The following table gathers calculated formation energy and volume per atom for 6 crystals of three elements. The calculations were performed in SIESTA at the revPBE level.

| crystal | structure | formation energy (eV/atom) | volume per atom (Å³) |
|---|---|---|---|
| WMoO6 | P4/mmm | -1.96 | 14.123 |
| TaRuC2 | P-6 | 0.36 | 11.509 |
| WMoO6 | Fm-3m | -1.96 | 14.133 |
| Ni4RuSi10 | R-3m | -0.29 | 14.062 |
| Pd4Si3Ge | Pm | -0.46 | 15.804 |
| MgSnP2 | P3m1 | -0.24 | 26.671 |

Although the volume per atom of WMoO6 (Fm-3m), 14.133 Å³, is close to that of Ni4RuSi10, 14.062 Å³, their formation energies differ markedly, at -1.96 eV/atom and -0.29 eV/atom. One looks in vain here for a systematic link between the volume per atom and the formation energy.